## Density of states near the Fermi level and work function across films with (10-10) faces

The table below holds calculated values of density of states near the Fermi level and work function for 9 films with (10-10) faces. All of them come from WC runs in SIESTA. Before these calculations, PBE relaxes the crystal structures.

```json
[
  {"crystal": "YAlNi(10-10)", "crystal structure": "P-62m", "film": "18.1 Å", "DOS within 0.2 eV of the Fermi level (states/eV per atom)": 0.84, "work function (eV)": 2.5},
  {"crystal": "ZrN(10-10)", "crystal structure": "NiAs type", "film": "11.1 Å", "DOS within 0.2 eV of the Fermi level (states/eV per atom)": 0.38, "work function (eV)": 2.6},
  {"crystal": "Ni2Ge3(10-10)", "crystal structure": "P-3m1", "film": "7.0 Å", "DOS within 0.2 eV of the Fermi level (states/eV per atom)": 0.57, "work function (eV)": 4.4},
  {"crystal": "PtSb(10-10)", "crystal structure": "NiAs type", "film": "14.6 Å", "DOS within 0.2 eV of the Fermi level (states/eV per atom)": 0.56, "work function (eV)": 4.5},
  {"crystal": "Mg2Zn(10-10)", "crystal structure": "P-62m", "film": "18.5 Å", "DOS within 0.2 eV of the Fermi level (states/eV per atom)": 0.33, "work function (eV)": 3.0},
  {"crystal": "PdTe2(10-10)", "crystal structure": "CdI2 type", "film": "14.2 Å", "DOS within 0.2 eV of the Fermi level (states/eV per atom)": 0.40, "work function (eV)": 4.8},
  {"crystal": "ZnCo(10-10)", "crystal structure": "NiAs type", "film": "6.8 Å", "DOS within 0.2 eV of the Fermi level (states/eV per atom)": 0.94, "work function (eV)": 4.4},
  {"crystal": "ZrHf2C3(10-10)", "crystal structure": "P-3m1", "film": "5.7 Å", "DOS within 0.2 eV of the Fermi level (states/eV per atom)": 0.65, "work function (eV)": 3.8},
  {"crystal": "VWN2(10-10)", "crystal structure": "P-3m1", "film": "9.7 Å", "DOS within 0.2 eV of the Fermi level (states/eV per atom)": 0.49, "work function (eV)": 4.3}
]
```

The density of states near the Fermi level ranges from 0.33 states/eV per atom for Mg2Zn(10-10) to 0.94 states/eV per atom for ZnCo(10-10). Across these crystals, the work function does not follow the density of states near the Fermi level in any clear way.